Comparing crystals that contain selenium by volume per atom and density

The following table holds results for 12 crystals that contain selenium, namely their volume per atom and density. These were computed with PBE+D3(BJ) in the unnamed plane-wave code.

```
crystal     structure  volume per atom (Å³)  density (g/cm³)
NbSeS           P-6m2                19.976              5.7
ReMoSe4         P-6m2                19.376              8.5
Al8Se7S            Cm                24.135              3.4
Bi2TeSeS          R3m                29.001              7.5
Nb2W2Se7S        P3m1                20.166              7.8
P2Se3            C2/m                21.048              4.7
NbWSe2S2        P-6m2                19.222              7.2
Re3Se4Cl          P-1                21.813              8.7
Pt4Se7S            Pm                19.519              9.7
NbMo3Se2S6         Pm                18.157              5.6
Sc2TeSe          P3m1                23.856              5.2
TaMo3Se2S6       Imm2                18.196              6.2
```

In this table, the density and the volume per atom show no clear relation to each other. Density is the mean atomic mass divided by the volume per atom. With the mass in u and the volume in Å³, multiplying the quotient by 1.6605 gives the density in g/cm³. Of the crystals in the table, Pt4Se7S has the highest density, at 9.7 g/cm³, and Al8Se7S has the lowest, at 3.4 g/cm³.